Using CP2K and PBEsol, we calculated the maximum gap near the Fermi level and substitution energy of 15 point defects in crystals that contain gallium, and the table that follows lists them for each crystal.

```
crystal,crystal structure,defect,max. gap near the Fermi level (eV),substitution energy (eV)
Sc5GaN6,C2/m,"Sn-doped, cell of 24 atoms",0.6,5.7
LaGaO3,Imma,"Ti-doped, cell of 30 atoms",2.8,3.4
GaAl3N4,P3m1,"Ge-doped, cell of 32 atoms",2.9,2.7
Ga2TeSO,Imm2,"As-doped, cell of 30 atoms",0.9,1.5
ZnGa2O4,spinel,"In-doped, cell of 28 atoms",1.7,1.4
Ga3AsP2,Cmc2_1,"Cd-doped, cell of 24 atoms",0.8,1.3
Al2Ga2SbAs3,Amm2,"Cd-doped, cell of 48 atoms",0.3,0.9
Ga5In2P7,Imm2,"Cd-doped, cell of 28 atoms",0.9,0.8
Li2AlGaO4,C2/m,"Si-doped, cell of 32 atoms",4.4,0.7
Ga2BiSe4,P4/nnc,"Al-doped, cell of 28 atoms",1.8,-0.7
Ga2InN3,I-4m2,"Si-doped, +2% biaxial strain in the (001) plane, cell of 30 atoms",0.7,-0.7
Sc2Al3GaN6,Amm2,"O-doped, cell of 24 atoms",1.7,-1.5
Mg2GaAgS4,Pmn2_1,"Li-doped, cell of 32 atoms",2.3,-2.0
Sc3Ga2N5,C2/m,"O-doped, cell of 30 atoms",0.9,-2.5
AlGaIn2O6,Cm,"Si-doped, cell of 30 atoms",1.7,-3.3
```

If you compare the substitution energy with the maximum gap near the Fermi level, you will not find a consistent pattern in this table. The defects are taken to be neutral, with energies given for atoms exchanged with the pure elements.